### Calculated band gaps of crystals that contain magnesium

So far, 8 crystals that contain magnesium have been calculated with PBEsol in GPAW 26.7.0, and their band gaps are listed in the table. The mean atomic mass is not a calculated result but follows from the formula.

| crystal | band gap (eV) | mean atomic mass (u) |
|---|---|---|
| MgPt (CsCl type) | 0.00 | 110 |
| CaMgCdSb2 (P3m1) | 0.60 | 84 |
| RbYMg4Sb4 (P2/m) | 0.29 | 76 |
| MgCo6Ge6 (P6/mmm) | 0.00 | 63 |
| Na4MgAu (I422) | 0.00 | 52 |
| MgFePbH6 (F-43m) | 0.57 | 33 |
| Na2Mg2CO (R3m) | 0.00 | 20 |
| MgC2 (P4_2/mnm) | 2.32 | 16 |

No clear connection between band gap and mean atomic mass appears in these results.